### Volume per atom, density and formation energy for a set of crystals that contain osmium

This table gives calculated volume per atom, density and formation energy for 14 crystals that contain osmium. The method is r2SCAN, and the calculations were done in VASP 6.6.1. No calculation lies behind the mean atomic mass. It follows directly from the formula.

| crystal | structure | volume per atom (Å³) | density (g/cm³) | formation energy (eV/atom) | mean atomic mass (u) |
|---|---|---|---|---|---|
| ZnOsO4 | P2/c | 10.87 | 8.14 | -1.18 | 53.27 |
| Sr2GaOsO6 | Fm-3m | 12.10 | 7.29 | -2.29 | 53.12 |
| Os2Bi2O7 | Fd-3m | 12.69 | 10.83 | -1.14 | 82.76 |
| Ca2OsO4 | Cmce | 12.78 | 6.21 | -2.29 | 47.77 |
| NiPt2Os | P4/mmm | 13.87 | 19.12 | 0.19 | 159.77 |
| Al2Os | Pnma | 13.93 | 9.70 | -0.53 | 81.40 |
| ZrVMnOs | F-43m | 14.75 | 10.90 | -0.19 | 96.83 |
| OsP2 | Immm | 15.16 | 9.21 | -0.07 | 84.06 |
| Ta4Ru3Os | C2 | 15.99 | 15.80 | -0.27 | 152.16 |
| Ta4RuOs3 | C2 | 16.07 | 18.03 | -0.25 | 174.44 |
| Lu3ScOs8 | P3m1 | 17.13 | 16.90 | -0.43 | 174.31 |
| YOs2 | P6_3/mmc | 17.88 | 14.53 | -0.37 | 156.46 |
| LaOs2Si2 | I4/mmm | 17.96 | 10.64 | -0.78 | 115.11 |
| In3Os | P4_2/mnm | 22.80 | 9.73 | -0.08 | 133.67 |

Among these crystals, In3Os has the largest volume per atom (22.80 Å³) and ZnOsO4 the smallest volume per atom (10.87 Å³). There is a broad trend in the table. A larger volume per atom tends to go with a higher mean atomic mass, though not in every case. Compare LaOs2Si2 with NiPt2Os. With 17.96 Å³ against 13.87 Å³, LaOs2Si2 has the larger volume per atom. Its mean atomic mass, however, is lower, at 115.11 u against 159.77 u. In3Os and Ta4RuOs3 also go against the tendency. In3Os has the larger volume per atom (22.80 Å³ against 16.07 Å³), yet its mean atomic mass is lower than that of Ta4RuOs3: 133.67 u against 174.44 u. Of the crystals listed, 4 contain oxygen. Their mean volume per atom is 12.11 Å³, while the remaining crystals average 16.55 Å³.